A table of elastic constant C12, maximum zone-centre phonon frequency without LO shift and volume per atom for crystals that contain lanthanum

Each of the 15 crystals that contain lanthanum in this table has its elastic constant C12, maximum zone-centre phonon frequency without LO shift and volume per atom from a PET-OMAD-S calculation run in UPET.

```
crystal             C12 (GPa)  max. phonon at Γ, no LO shift (cm⁻¹)  volume per atom (Å³)
La3Si2N3O4 (I-4m2)      218.3                                916.59                11.853
LaH2 (fluorite)          83.1                                784.81                14.576
LaRu2P2 (I4/mmm)        114.6                                377.57                17.068
LaIr2Si2 (I4/mmm)       124.8                                404.70                17.250
LaN (rock salt)         136.3                                 77.04                18.465
LaAlGe (I4_1md)          50.2                                344.24                22.916
LaCd4 (I4/mmm)           67.1                                169.50                24.898
LaIn3 (Cu3Au type)       42.5                                138.24                25.977
CaLaSn6 (P4/mmm)         47.0                                168.94                26.159
Ba2LaSbS6 (Fm-3m)        27.6                                402.04                27.206
LaSe (rock salt)         37.8                                161.47                27.272
LaTl3 (Cu3Au type)       38.0                                107.90                27.745
La6MgSi (P4/mmm)         35.4                                179.85                29.477
La8Se (P-62m)            26.4                                148.31                32.474
KLaTe2 (R-3m)            18.5                                129.83                37.724
```

The highest elastic constant C12 in the table belongs to La3Si2N3O4, at 218.3 GPa, and the lowest elastic constant C12 to KLaTe2, at 18.5 GPa. Sorting the table by elastic constant C12 reveals a broad trend: crystals with a higher elastic constant C12 mostly have a smaller volume per atom. The rule does not hold for every pair. LaN has a higher elastic constant C12 than LaH2 (136.3 GPa against 83.1 GPa), yet a larger volume per atom (18.465 Å³ against 14.576 Å³). Comparing LaTl3 with Ba2LaSbS6 gives one more exception. The higher elastic constant C12 belongs to LaTl3, at 38.0 GPa against 27.6 GPa, but its volume per atom of 27.745 Å³ is still larger than the 27.206 Å³ of Ba2LaSbS6.